## Surface energy and mean nearest-neighbour distance for a set of films that contain tungsten

This table covers 15 films that contain tungsten. The surface energy and mean nearest-neighbour distance shown for each were calculated with PET-OMAD-S, with UPET as the code.

```
crystal	crystal structure	film	surface energy (J/m²)	mean nearest-neighbour distance (Å)
W5Mo2(100)	Fmmm	7.9 Å	4.1	2.57
TiW7(010)	Cmmm	6.7 Å	3.3	2.69
TiW3(100)	C2/m	13.4 Å	3.2	2.67
NbW2CN2(100)	C2	12.1 Å	3.1	2.12
TaWMo(010)	Fmm2	11.5 Å	3.0	2.70
TaW(010)	Cmmm	4.6 Å	2.9	2.66
VWN2(100)	Imm2	5.6 Å	2.8	2.01
Pt3W(100)	I4/mmm	5.9 Å	2.6	2.68
VWSi4(010)	Cmmm	7.8 Å	2.5	2.51
TiWAsP(010)	Imm2	9.9 Å	2.3	2.44
W2Si3Ge(010)	Amm2	9.2 Å	2.1	2.54
NbWO4(100)	Cmmm	10.6 Å	1.7	1.96
TiWO4(100)	Cmmm	10.0 Å	1.3	1.90
HfWO4(010)	Cmmm	3.5 Å	1.3	1.98
ZnWO4(001)	P2/c	4.9 Å	0.7	1.80
```

On the whole, the surface energy goes up with the mean nearest-neighbour distance: where the mean nearest-neighbour distance is larger, the surface energy is mostly higher too. The trend does not hold for TaWMo(010) and W5Mo2(100). The mean nearest-neighbour distance is 2.70 Å for TaWMo(010) and 2.57 Å for W5Mo2(100), while the surface energy is 3.0 J/m² for TaWMo(010), which is lower than the 4.1 J/m² of W5Mo2(100). A further exception shows up for Pt3W(100) and NbW2CN2(100). With 2.68 Å against 2.12 Å, Pt3W(100) has the larger mean nearest-neighbour distance of the two, while its surface energy (2.6 J/m²) is lower than that of NbW2CN2(100) (3.1 J/m²). For W5Mo2(100) the mean nearest-neighbour distance is 2.57 Å and for W2Si3Ge(010) it is 2.54 Å, which is nearly the same. The surface energies differ clearly, though, at 4.1 J/m² and 2.1 J/m². Looking at the mean nearest-neighbour distance, TaWMo(010) comes out on top with 2.70 Å, and ZnWO4(001) comes last with 1.80 Å.